# Table of degree of spin polarisation near the Fermi level, density of states near the Fermi level and maximum atomic spin moment for crystals of space group P4/mmm

This table gives degree of spin polarisation near the Fermi level, density of states near the Fermi level and maximum atomic spin moment for 12 crystals of space group P4/mmm. Calculations done in VASP 6.6.1 at the PBE level. Structures were relaxed beforehand with a different method, PBEsol. Mean atomic mass was taken from the chemical formula. No calculation involved.

| crystal | mean atomic mass (u) | degree of spin polarisation (%) | DOS within 0.2 eV of the Fermi level (states/eV per atom) | max. spin moment of an atom (μB) |
|---|---|---|---|---|
| Mn3BN3 | 31 | 13.84 | 0.64 | 2.77 |
| Sr2TiCoO6 | 38 | 87.31 | 0.44 | 1.03 |
| Ce2TiAlO6 | 45 | 99.01 | 1.24 | 1.13 |
| MnFeCo6 | 58 | 13.69 | 1.46 | 2.55 |
| Mn3Zn4Fe | 60 | 40.90 | 0.62 | 2.84 |
| MnGa | 62 | 26.00 | 0.46 | 2.46 |
| Fe4Co3Pd | 63 | 59.19 | 0.69 | 2.84 |
| Fe2Mo2N | 64 | 27.92 | 0.92 | 0.58 |
| ZnCo2Sn | 75 | 17.79 | 0.59 | 0.26 |
| Mn3Zn4W | 76 | 11.05 | 0.53 | 3.12 |
| CoPt | 127 | 62.46 | 1.08 | 1.83 |
| BaMnAu2 | 147 | 42.96 | 0.67 | 3.96 |

Degree of spin polarisation near the Fermi level runs from 11.05 % for Mn3Zn4W up to 99.01 % for Ce2TiAlO6. Maximum atomic spin moment and degree of spin polarisation near the Fermi level do not follow each other here in any clear way. Mean degree of spin polarisation near the Fermi level for the 6 crystals that contain manganese: 24.74 %. For the rest: 58.95 %.